Calculated surface energy, work function, mean nearest-neighbour distance and density of states near the Fermi level for films with (100) faces that contain tungsten

The table lists surface energy, work function, mean nearest-neighbour distance and density of states near the Fermi level for 18 films with (100) faces that contain tungsten. I calculated every value with PBEsol, running Quantum ESPRESSO 7.5.

| crystal | crystal structure | film | surface energy (J/m²) | work function (eV) | mean nearest-neighbour distance (Å) | DOS within 0.2 eV of the Fermi level (states/eV per atom) |
|---|---|---|---|---|---|---|
| WMoO4(100) | Cmmm | 7.0 Å | 1.55 | 5.59 | 1.920 | 0.5 |
| RuWO4(100) | Cmmm | 10.2 Å | 1.70 | 5.54 | 1.920 | 0.6 |
| WP(100) | Pnma | 11.4 Å | 2.51 | 4.99 | 2.442 | 0.5 |
| TiNi4W(100) | C2/m | 3.9 Å | 2.90 | 4.95 | 2.545 | 1.4 |
| WSiGe(100) | I4mm | 6.5 Å | 2.60 | 4.91 | 2.574 | 0.7 |
| WP2(100) | C2/m | 3.7 Å | 1.75 | 4.72 | 2.421 | 0.5 |
| Ta2W2CN3(100) | Imm2 | 7.3 Å | 3.24 | 4.65 | 2.112 | 0.5 |
| Ta3WN4(100) | Imm2 | 7.3 Å | 3.03 | 4.59 | 2.117 | 0.5 |
| W2MoSi6(100) | Fmmm | 9.1 Å | 2.51 | 4.40 | 2.523 | 0.5 |
| WMoC(100) | Pca2_1 | 6.0 Å | 3.48 | 4.36 | 2.062 | 0.7 |
| WMoN2(100) | Imm2 | 4.3 Å | 2.33 | 4.33 | 2.075 | 0.7 |
| W2Mo3(100) | C2/m | 12.8 Å | 3.42 | 4.21 | 2.613 | 0.7 |
| WMo(100) | Cmmm | 7.9 Å | 4.06 | 4.17 | 2.638 | 1.3 |
| TiWSi2(100) | Imm2 | 9.3 Å | 2.38 | 3.99 | 2.512 | 0.5 |
| NbW(100) | Cmmm | 8.0 Å | 3.54 | 3.98 | 2.669 | 1.0 |
| TiW(100) | Cmmm | 9.4 Å | 2.91 | 3.88 | 2.646 | 1.4 |
| Nb2RuWN3(100) | Imm2 | 4.2 Å | 1.67 | 3.62 | 2.049 | 0.7 |
| TaWN2(100) | Pmn2_1 | 4.6 Å | 1.71 | 3.62 | 1.955 | 0.3 |

There is a tendency for a larger mean nearest-neighbour distance to come with a higher surface energy. Against this, W2MoSi6(100) has a larger mean nearest-neighbour distance than WMoC(100) (2.523 Å against 2.062 Å), while its surface energy is lower: 2.51 J/m² against 3.48 J/m². In terms of surface energy, the range runs from 1.55 J/m² for WMoO4(100) up to 4.06 J/m² for WMo(100). Take WMoC(100) and Nb2RuWN3(100). Their mean nearest-neighbour distance is almost equal (2.062 Å against 2.049 Å), while their surface energy differs clearly (3.48 J/m² against 1.67 J/m²).